## Calculated maximum atomic spin moment, change in volume per atom and distance to the site's neighbours of niobium-doped crystals

For 8 niobium-doped crystals, the maximum atomic spin moment, change in volume per atom and distance to the site's neighbours were calculated with PBE+D3(BJ), using the unnamed code, and the results are collected in the following table.

| crystal | crystal structure | defect | max. spin moment of an atom (μB) | change in volume (%) | mean distance to neighbours (Å) |
|---|---|---|---|---|---|
| HfTiCl8 | P2 | Nb-doped, cell of 40 atoms | 0.49 | 0.68 | 2.4360 |
| VMo3S8 | Imm2 | Nb-doped, cell of 24 atoms | 0.19 | 1.18 | 2.4279 |
| ZrHfS4 | P-3m1 | Nb-doped, cell of 54 atoms | 0.26 | −1.04 | 2.4836 |
| CrO3 | Ama2 | Nb-doped, cell of 32 atoms | 0.54 | 0.81 | 1.8689 |
| VMoTeS3 | P3m1 | Nb-doped, cell of 24 atoms | 0.60 | 1.01 | 2.4049 |
| ZrHf2Se5S | P3m1 | Nb-doped, cell of 63 atoms | 0.34 | −0.83 | 2.6225 |
| VWS4 | P-6m2 | Nb-doped, cell of 24 atoms | 0.67 | 1.05 | 2.4374 |
| VWSe2S2 | P3m1 | Nb-doped, cell of 24 atoms | 0.67 | 0.76 | 2.5015 |

Averaged over the 3 crystals that contain hafnium, the maximum atomic spin moment comes to 0.36 μB, against 0.53 μB for the crystals that do not. For the crystals listed here, the change in volume per atom cannot be predicted from the maximum atomic spin moment in any clear way.